Using PBE as implemented in the unnamed plane-wave code, the density and volume per atom were computed for 17 crystals of space group Pm-3m. The table summarizes these values. The column for mean atomic mass comes from the chemical formula alone and not from the calculations.

```
crystal  mean atomic mass (u)  density (g/cm³)  volume per atom (Å³)
Ta2H3                   72.98            13.30                   9.1
HfH3F                   40.10             6.42                  10.4
Ga3InN4                 47.50             7.36                  10.7
GaO4                    26.74             3.74                  11.9
B2P3                    22.91             2.96                  12.9
Al4B3P                  21.42             2.74                  13.0
Ge4N                    60.91             5.83                  17.4
V3NiMo                  61.49             5.77                  17.7
Si4P                    28.66             2.48                  19.2
ZnCd3O                  83.72             6.97                  19.9
Nb3CrGa                 80.09             6.21                  21.4
BaMg3S4                 42.31             3.06                  23.0
ScTa3Os                155.61            11.14                  23.2
Cl                      35.45             2.50                  23.6
Ga3S2                   54.66             3.56                  25.5
K3OF                    30.46             1.87                  27.0
CdI4                   124.00             4.25                  48.4
```

In general, the mean atomic mass is higher where the density is higher, with some exceptions. The comparison of Ga3InN4 with CdI4 runs against this pattern. Although Ga3InN4 has a higher density (7.36 g/cm³ versus 4.25 g/cm³), its mean atomic mass of 47.50 u is lower than that of CdI4 (124.00 u). The lower density of CdI4 compared with Ga3InN4 comes from the space its atoms occupy. The volume per atom is 48.4 Å³ for CdI4 and 10.7 Å³ for Ga3InN4, which outweighs the heavier atoms of CdI4. The highest density in the table belongs to Ta2H3 (13.30 g/cm³), while K3OF has the lowest (1.87 g/cm³).